Computed formation energies: crystals of space group P4/mmm that contain silicon

The table lists formation energies for 17 crystals of space group P4/mmm that contain silicon, calculated with PBE in GPAW. The column of mean atomic mass needs no calculation, since the formula fixes it.

<table>
<tr><th>crystal</th><th>formation energy (eV/atom)</th><th>mean atomic mass (u)</th></tr>
<tr><td>Mn2Si5</td><td>-0.18</td><td>36</td></tr>
<tr><td>Fe2Si5</td><td>-0.24</td><td>36</td></tr>
<tr><td>Ni2Si5</td><td>-0.10</td><td>37</td></tr>
<tr><td>CoMoSi4</td><td>-0.30</td><td>45</td></tr>
<tr><td>Co2PdRuSi8</td><td>-0.35</td><td>46</td></tr>
<tr><td>Sc2ZnSi</td><td>-0.47</td><td>46</td></tr>
<tr><td>Ru2Si5</td><td>-0.24</td><td>49</td></tr>
<tr><td>TiRuSi2</td><td>-0.43</td><td>51</td></tr>
<tr><td>Co2PdIrSi8</td><td>-0.40</td><td>53</td></tr>
<tr><td>VWSi4</td><td>-0.38</td><td>58</td></tr>
<tr><td>Mo2SiN</td><td>0.52</td><td>58</td></tr>
<tr><td>NbWSi4</td><td>-0.41</td><td>65</td></tr>
<tr><td>CoIrSi2</td><td>-0.33</td><td>77</td></tr>
<tr><td>TaWSi4</td><td>-0.37</td><td>80</td></tr>
<tr><td>TaNbSi2</td><td>-0.14</td><td>83</td></tr>
<tr><td>LuIn2Si</td><td>-0.23</td><td>108</td></tr>
<tr><td>Pt2SiGe</td><td>-0.23</td><td>123</td></tr>
</table>

Here the mean atomic mass and the formation energy are not clearly related. Down the group, the formation energy shows no steady trend: VWSi4 -0.38 eV/atom, NbWSi4 -0.41 eV/atom, TaWSi4 -0.37 eV/atom.